Crystals that contain vanadium: density and degree of spin polarisation near the Fermi level

All of the numbers in the following table come from calculations with PBE+D3(BJ), run in VASP. They give the density and degree of spin polarisation near the Fermi level of 13 crystals that contain vanadium.

\begin{tabular}{lrrr}
\hline
crystal & structure & density (g/cm³) & degree of spin polarisation (\%) \\
\hline
VAuO2 & R-3m & 8.7 & 75.24 \\
VMoTe2Se2 & P3m1 & 7.1 & 39.64 \\
VPtSe2S2 & P3m1 & 6.8 & 67.87 \\
VMoSe4 & P-6m2 & 6.6 & 30.92 \\
VInTe3 & P3m1 & 6.2 & 93.70 \\
VSnSe4 & C2/m & 6.0 & 40.75 \\
LiV3Se6 & P-3m1 & 5.9 & 2.31 \\
VAgP2Se6 & C2 & 5.1 & 99.81 \\
VSnSe2S2 & C2/m & 5.1 & 48.31 \\
LiVBrN & P-6m2 & 5.1 & 3.88 \\
ZrVSe2S2 & P-3m1 & 5.0 & 63.22 \\
VBrO & Pmmn & 4.6 & 100.00 \\
VInAs2Cl2 & Amm2 & 4.3 & 18.00 \\
\hline
\end{tabular}

Of all the crystals listed, VBrO has the highest degree of spin polarisation near the Fermi level (100.00 %) and LiV3Se6 the lowest (2.31 %). If we compare the degree of spin polarisation near the Fermi level with the density, no clear pattern appears in these data.